## Computed change in volume per atom and distance to the site's neighbours of point defects in crystals that contain oxygen

The table below lists change in volume per atom and distance to the site's neighbours for 20 point defects in crystals that contain oxygen, all calculated with PET-OMat-S in UPET 0.3.1.

<table>
<tr><th>crystal</th><th>crystal structure</th><th>defect</th><th>change in volume (%)</th><th>mean distance to neighbours (Å)</th></tr>
<tr><td>Na3SbO4</td><td>P-43n</td><td>P-doped, cell of 32 atoms</td><td>-3.536</td><td>1.573</td></tr>
<tr><td>V2O5</td><td>Pnma</td><td>Cl-doped, cell of 28 atoms</td><td>-2.109</td><td>2.270</td></tr>
<tr><td>Ba3ZrHf2O9</td><td>P4/mmm</td><td>Nb-doped, cell of 30 atoms</td><td>-0.577</td><td>2.067</td></tr>
<tr><td>LaAlO3</td><td>Imma</td><td>12.5% Ca</td><td>-0.545</td><td>2.717</td></tr>
<tr><td>ScAgO2</td><td>P6_3/mmc</td><td>25% Mg</td><td>-0.288</td><td>1.968</td></tr>
<tr><td>Rh2O3</td><td>R-3c</td><td>4.17% N</td><td>-0.162</td><td>2.001</td></tr>
<tr><td>ZrTiO4</td><td>Pmma</td><td>V-doped, cell of 48 atoms</td><td>-0.017</td><td>1.986</td></tr>
<tr><td>MgZn2CdO4</td><td>Pm</td><td>Ga-doped, cell of 32 atoms</td><td>0.280</td><td>1.899</td></tr>
<tr><td>GeSn3O8</td><td>Cmmm</td><td>Nb-doped, cell of 24 atoms</td><td>0.607</td><td>2.043</td></tr>
<tr><td>MgSO4</td><td>Cmcm</td><td>25% Cu</td><td>0.764</td><td>2.162</td></tr>
<tr><td>BaTiO3</td><td>cubic perovskite</td><td>Nb-doped, cell of 40 atoms</td><td>1.179</td><td>2.033</td></tr>
<tr><td>MgZnO2</td><td>P3m1</td><td>16.7% Al</td><td>1.295</td><td>1.884</td></tr>
<tr><td>Li2ZrWO6</td><td>R3</td><td>Nb-doped, cell of 40 atoms</td><td>1.460</td><td>2.016</td></tr>
<tr><td>BaCu3O4</td><td>Cmmm</td><td>Ag-doped, cell of 32 atoms</td><td>1.460</td><td>2.120</td></tr>
<tr><td>TiO2</td><td>I4/m</td><td>Hf-doped, cell of 36 atoms</td><td>1.786</td><td>1.996</td></tr>
<tr><td>MnGeO3</td><td>R-3</td><td>Sn-doped, cell of 40 atoms</td><td>1.923</td><td>2.083</td></tr>
<tr><td>SiO2</td><td>P4_12_12</td><td>Sb-doped, cell of 24 atoms</td><td>6.625</td><td>1.993</td></tr>
<tr><td>GeO2</td><td>rutile</td><td>Cl-doped, cell of 24 atoms</td><td>8.057</td><td>2.306</td></tr>
<tr><td>Mg2ZnCdO4</td><td>P3m1</td><td>25% Cl</td><td>19.331</td><td>2.646</td></tr>
<tr><td>CrBO3</td><td>R-3c</td><td>16.7% Cl</td><td>22.782</td><td>1.867</td></tr>
</table>

For change in volume per atom, the range runs from -3.536 % for P-doped Na3SbO4 up to 22.782 % for CrBO3 with 16.7% Cl. Knowing the change in volume per atom of a crystal here tells you little about its distance to the site's neighbours.